## Values of effective electron mass and density in a set of crystals of four elements

For 14 crystals of four elements, the effective electron mass and density were calculated with PBE using VASP, and the results are collected below.

```
crystal      structure  electron mass (mₑ)  density (g/cm³)
SiPb2N2Cl2        C2/m                0.55              5.6
YAlGa2N4         P-42m                0.20              5.0
GaInCu2O4         Pnnm                0.45              6.1
Cd3HgSe2S2          Pm                0.05              5.6
Cs2NiPd2Se4       Fmmm                0.86              5.2
Al2Ga2AsP3          Cm                0.14              3.5
Ca2TiSnO6         I4/m                0.68              4.7
KIn2AgSe4          I-4                0.12              4.5
HfZn2SnO6           Cm                0.29              6.8
La2YAlO6         P-6m2                0.45              5.3
HfSiGe2O8         Pmmm                0.30              6.5
HfSn2Pb3O9        Cmmm                0.37              9.2
Rb3KNi2O4         Amm2                7.09              3.4
Sr3ZrSn2O9        Cmmm                0.31              5.8
```

The table shows no clear relation between density and effective electron mass. Of all entries, Rb3KNi2O4 has the largest effective electron mass, at 7.09 mₑ, and Cd3HgSe2S2 the smallest effective electron mass, at 0.05 mₑ.